## Results for crystals of space group R3m: formation energy, density and volume per atom

Using VASP at the PBE level, the formation energy, density and volume per atom were computed for 10 crystals of space group R3m, and the table below reports them.

| crystal | formation energy (eV/atom) | density (g/cm³) | volume per atom (Å³) |
|---|---|---|---|
| ZrSi4Ge5 | 0.13 | 4.0 | 23.38 |
| In7Cu4Sb | −0.01 | 7.4 | 22.14 |
| Ga2In2Bi3As | −0.03 | 6.5 | 34.17 |
| Ag3Au3Sn2 | −0.06 | 12.1 | 19.81 |
| AlNiIrRu | −0.14 | 11.6 | 13.60 |
| Al4In4Sb3AsP4 | −0.26 | 4.3 | 27.37 |
| TiCrC | −0.38 | 5.4 | 11.41 |
| Ta3VMoC5 | −0.45 | 11.7 | 10.65 |
| MgZn4Se5 | −0.81 | 4.7 | 24.24 |
| LiAlSe2 | −0.97 | 3.4 | 23.76 |

Of the crystals in the table, ZrSi4Ge5 has the highest formation energy, at 0.13 eV/atom, and LiAlSe2 the lowest formation energy, at −0.97 eV/atom. In this table, formation energy and density show no clear relation to each other.